## Crystals of space group P4/mmm: mean nearest-neighbour distance, formation energy and minimum direct gap

For 9 crystals of space group P4/mmm I calculated the mean nearest-neighbour distance, formation energy and minimum direct gap with revTPSS, using VASP 6.6.1, and collected the results in the table below. The mean atomic mass column needs no calculation at all, since the formula fixes it.

| crystal | mean nearest-neighbour distance (Å) | formation energy (eV/atom) | mean atomic mass (u) | minimum direct gap (eV) |
|---|---|---|---|---|
| Pb2SeS | 3.035 | -0.54 | 131.36 | 0.273 |
| Pb4Se3S | 3.025 | -0.57 | 137.22 | 0.302 |
| KLaSn2O6 | 2.203 | -2.18 | 51.14 | 1.983 |
| Mg2ZrTiO6 | 2.088 | -2.50 | 28.37 | 1.041 |
| Ca2TaAlO6 | 2.045 | -3.02 | 38.41 | 2.231 |
| KLaTi2O6 | 2.109 | -3.09 | 36.97 | 2.129 |
| Ca2ZrTiO6 | 2.124 | -3.12 | 31.52 | 2.088 |
| KLaZr2O6 | 2.231 | -3.22 | 45.64 | 3.323 |
| Sr2ZrTiO6 | 2.152 | -3.23 | 41.03 | 2.208 |

The highest formation energy in the table belongs to Pb2SeS (-0.54 eV/atom). The lowest belongs to Sr2ZrTiO6 (-3.23 eV/atom). Looking down the columns, crystals with a higher formation energy usually show a smaller minimum direct gap. For Ca2TaAlO6 and Ca2ZrTiO6, the formation energy is -3.02 eV/atom and -3.12 eV/atom, and the minimum direct gap is 2.231 eV and 2.088 eV. Here the crystal with the higher formation energy has the larger minimum direct gap, against the tendency. The formation energy drops step by step along Mg2ZrTiO6 -2.50 eV/atom, Ca2ZrTiO6 -3.12 eV/atom, Sr2ZrTiO6 -3.23 eV/atom, where only one element changes down a single group.

Keep in mind that calculations like these do not tell you whether all of these crystals can be made. Some of them exist only on paper.